Table of point defects in crystals that contain barium with their change in volume per atom, maximum gap near the Fermi level and distance to the site's neighbours

Below you'll find change in volume per atom, maximum gap near the Fermi level and distance to the site's neighbours for 8 point defects in crystals that contain barium. These are calculated values (PBE, run in GPAW).

| crystal | crystal structure | defect | change in volume (%) | max. gap near the Fermi level (eV) | mean distance to neighbours (Å) |
|---|---|---|---|---|---|
| BaTiO3 | Amm2 | 25% Ni | −2.55 | 1.281 | 1.92 |
| BaZrO3 | cubic perovskite | 25% Nb | −1.79 | 2.833 | 2.05 |
| BaSi6N8 | Imm2 | C-doped, cell of 30 atoms | 0.91 | 1.983 | 1.78 |
| BaSrTi2O6 | Amm2 | 16.7% N | 1.13 | 1.030 | 2.00 |
| BaI2 | Pnma | 12.5% Se | 1.14 | 2.162 | 3.22 |
| Ba2ZrSnO6 | P4/mmm | In-doped, cell of 40 atoms | 1.21 | 2.473 | 2.17 |
| BaLi4Se2I2 | P4/mmm | Bi-doped, cell of 36 atoms | 2.14 | 0.400 | 2.77 |
| BaCa2AsP | P4mm | Te-doped, cell of 30 atoms | 2.90 | 1.625 | 3.11 |

At the top end for change in volume per atom is Te-doped BaCa2AsP with 2.90 %. At the bottom is BaTiO3 with 25% Ni with −2.55 %. As a rule, a larger distance to the site's neighbours goes along with a larger change in volume per atom in this table, though it doesn't hold for every pair. BaI2 with 12.5% Se doesn't fit that tendency. Its distance to the site's neighbours is larger than that of Bi-doped BaLi4Se2I2 (3.22 Å against 2.77 Å), yet its change in volume per atom is smaller (1.14 % against 2.14 %). The mean change in volume per atom is −0.50 % among the 4 crystals that contain oxygen and 1.77 % among the remaining ones.